**Computed band gap and effective electron mass for crystals that contain magnesium**

We calculated the band gap and effective electron mass of 10 crystals that contain magnesium with PBEsol as implemented in FLEUR MaX-R8.1, and the table that follows reports the values obtained. The structures used here were not relaxed in the present calculations but had previously been relaxed with PBE. Unlike the other columns, the mean atomic mass was not calculated but derived from the formula of each crystal.

```
crystal    structure  band gap (eV)  electron mass (mₑ)  mean atomic mass (u)
MgHgS2          P3m1           0.66               0.105                 72.25
SrMgZnN2        P2/c           1.00               0.142                 41.06
MgTe        wurtzite           2.26               0.165                 75.95
MgIn4CdO8      F-43m           1.23               0.188                 51.71
Mg2Zn3O5         R3m           1.24               0.213                 32.47
SrMg2Sb2       P-3m1           0.95               0.296                 75.95
Mg3Zn2O5        R-3m           2.18               0.299                 28.37
Mg4ZnO5         I4/m           3.07               0.313                 24.26
Mg2TaAlO6     P4/mmm           1.69               0.330                 35.25
Mg4ZrN4        P-43m           2.37               0.389                 27.16
```

On the whole, the band gap is smaller where the mean atomic mass is higher, even if not every pair of crystals follows this pattern. Not all crystals follow the trend, as MgTe and SrMgZnN2 show. The mean atomic mass is higher for MgTe (75.95 u versus 41.06 u), but the band gap of MgTe, 2.26 eV, is larger than that of SrMgZnN2, 1.00 eV. Within the table, Mg4ZnO5 has the largest band gap, at 3.07 eV, while MgHgS2 has the smallest, at 0.66 eV.